I ran 16 crystals of space group I4/mmm through SIESTA at the PBE level. The table gives their bulk moduli. The mean atomic mass is not a result of the runs. It comes from the formula.

| crystal | bulk modulus (GPa) | mean atomic mass (u) |
|---|---|---|
| C | 385.8 | 12.0 |
| Li2PdH4 | 27.1 | 17.8 |
| Li2PtH4 | 30.3 | 30.4 |
| ZrH2 | 134.6 | 31.1 |
| Sc2InN3 | 182.3 | 41.1 |
| MgZn2CdO4 | 139.8 | 41.4 |
| BaO2 | 66.2 | 56.4 |
| KNa5Au2O2 | 34.0 | 58.0 |
| K5NaAu2O2 | 22.5 | 64.4 |
| Li3AuBr4 | 29.9 | 67.2 |
| Sr4As2O | 48.1 | 73.8 |
| Sr4Sb2O | 42.0 | 87.1 |
| Li3AuI4 | 24.9 | 90.7 |
| ZnCd2 | 60.6 | 96.7 |
| Si2Bi2O | 38.4 | 98.0 |
| Au | 143.1 | 197.0 |

Of all these crystals, C has the highest bulk modulus and K5NaAu2O2 the lowest. The values are 385.8 GPa and 22.5 GPa. There is no clear trend between bulk modulus and mean atomic mass in these crystals.